Crystals of space group Pmn2_1: formation energies

Below are the formation energies of 6 crystals of space group Pmn2_1. They were calculated with PBE. The program was VASP. Mean atomic mass comes directly from the formula. The calculations do not produce it.

| crystal | formation energy (eV/atom) | mean atomic mass (u) |
|---|---|---|
| HfNbO4 | −3.01 | 55.90 |
| ScNbB2 | −0.62 | 39.87 |
| SrCa2MgSi2 | −0.34 | 41.38 |
| Er2CoNi6As4 | −0.64 | 80.41 |
| Nb4CN3 | −1.02 | 53.21 |
| NiRuGe2 | −0.29 | 76.26 |

Sorting these crystals by mean atomic mass gives no clear pattern in the formation energy.